Crystals of four elements: density, volume per atom and minimum direct gap

Here are 11 crystals of four elements with their density, volume per atom and minimum direct gap. The values come from r2SCAN calculations run in VASP 6.6.1.

| crystal | density (g/cm³) | volume per atom (Å³) | minimum direct gap (eV) |
|---|---|---|---|
| Al2GaIn2P5 (R3m) | 3.8 | 22.4 | 1.557 |
| AlGa2InP4 (P-4m2) | 3.9 | 21.6 | 1.757 |
| AlGa3InP5 (R3m) | 3.9 | 21.3 | 1.566 |
| MgZnTeSe (P3m1) | 4.4 | 27.8 | 1.003 |
| GaCuSeS (Pmm2) | 5.0 | 20.1 | 0.526 |
| AlGaIn3As5 (R3m) | 5.2 | 26.2 | 0.323 |
| ZrHfSi2O8 (Amm2) | 5.6 | 11.1 | 3.839 |
| SrTi2PbO6 (I-42m) | 6.7 | 12.1 | 2.368 |
| Hf3SiGe2N8 (Pm) | 6.9 | 14.1 | 2.524 |
| BaZr2PbO6 (Pmm2) | 7.0 | 14.8 | 4.058 |
| Ti2SnPb3O9 (P4/mmm) | 8.6 | 12.6 | 2.095 |

On the whole, density goes down as volume per atom goes up: where the volume per atom is larger, the density tends to be lower. This does not hold for AlGaIn3As5 and AlGa3InP5, though: the volume per atom of AlGaIn3As5 is larger (26.2 Å³ compared with 21.3 Å³), yet its density is higher than that of AlGa3InP5 (5.2 g/cm³ compared with 3.9 g/cm³). AlGaIn3As5 has the larger volume per atom, yet it is the denser of the two. The reason is its heavier atoms: a mean atomic mass of 81.58 u against 50.58 u for AlGa3InP5. Density is mean atomic mass over volume per atom, so the heavier atoms more than make up for the extra room.